The table below lists the calculated minimum direct gaps of 14 crystals of space group P2, obtained with PBE in CP2K. We used crystal structures relaxed earlier with PBE+D3(BJ). The mean atomic mass is included for reference. It follows from the formula and is not an outcome of the calculations.

| crystal | mean atomic mass (u) | minimum direct gap (eV) |
|---|---|---|
| TiSnI8 | 118.18 | 0.5 |
| ScVCl8 | 37.95 | 0.6 |
| HfTiI8 | 124.16 | 1.1 |
| ScNbCl8 | 42.15 | 1.5 |
| HfTiBr8 | 86.56 | 1.8 |
| ZrHfI8 | 128.49 | 1.9 |
| ScTaCl8 | 50.95 | 2.1 |
| HfSnCl8 | 58.08 | 2.2 |
| TaInCl8 | 57.94 | 2.6 |
| TaGaCl8 | 53.43 | 2.7 |
| ZrHfBr8 | 90.89 | 2.8 |
| ZrHfBr4Cl4 | 73.11 | 3.0 |
| ZrHfCl8 | 55.33 | 3.6 |
| ZrHfF8 | 42.17 | 5.9 |

- At one end of the range sits ZrHfF8, with a minimum direct gap of 5.9 eV. At the other end is TiSnI8, with 0.5 eV.
- For these crystals, the mean atomic mass and the minimum direct gap appear to vary independently of each other.
- Splitting the table helps here: the 5 crystals that contain zirconium average 3.4 eV in minimum direct gap, the remaining ones 1.7 eV.